This entry collects the mean nearest-neighbour distance and density of 16 crystals that contain oxygen. The values are results of PBE calculations performed with CP2K 2026.2. The column of mean atomic mass is derived from the chemical formulae rather than from the calculations. It is common for PBE to overestimate volumes slightly, which leads to densities a little below the measured values.

```
crystal        structure  mean nearest-neighbour distance (Å)  mean atomic mass (u)  density (g/cm³)
MgO             P6_3/mmc                                2.052                 20.15            2.850
ScAlO3                Cm                                1.879                 23.99            3.484
LaScO3             P-6m2                                2.237                 46.37            4.058
ScZn3InO6            R3m                                2.022                 41.08            5.258
Zr7As4O8             P-1                                2.224                 56.12            5.498
Li2TaNbO6           P4/m                                2.058                 38.37            5.530
Zr3TiO8             Amm2                                2.008                 37.46            5.539
SnSiO4           P-42_1m                                1.852                 35.13            5.664
Ba3ZrTi2O9         P-3m1                                2.192                 49.53            5.933
NaLiTa2O6           Cmmm                                2.074                 48.78            6.901
Hg3WPb3Sb2O14       P321                                2.027                 81.51            7.160
Nb2CO              P-6m2                                2.259                 53.46            7.714
TiIrO3               R3c                                2.002                 57.62            8.745
Lu3GaO6               R3                                2.104                 69.06            8.876
TiIr2WO8            Immm                                1.962                 62.01            9.354
HfO2            fluorite                                2.190                 70.16           10.811
```

The density ranges from 2.850 g/cm³ for MgO to 10.811 g/cm³ for HfO2. In general, a higher mean atomic mass is accompanied by a higher density, though the relation is not strict. An exception is found in LaScO3 and SnSiO4. The mean atomic mass of LaScO3 is higher (46.37 u against 35.13 u), but its density, at 4.058 g/cm³, is lower than that of SnSiO4, at 5.664 g/cm³. Despite having heavier atoms, LaScO3 has the lower density. Its volume per atom is 18.975 Å³, against 10.300 Å³ for SnSiO4, and this accounts for the difference. An additional case of this kind is given by Zr7As4O8 and NaLiTa2O6, for which the higher mean atomic mass belongs to Zr7As4O8 (56.12 u, compared with 48.78 u for NaLiTa2O6), whereas the density of Zr7As4O8 is lower (5.498 g/cm³, compared with 6.901 g/cm³). That Zr7As4O8 is less dense than NaLiTa2O6 is explained by the volume per atom. The value for Zr7As4O8 is 16.949 Å³ and that for NaLiTa2O6 is 11.738 Å³, which more than compensates for the heavier atoms of Zr7As4O8.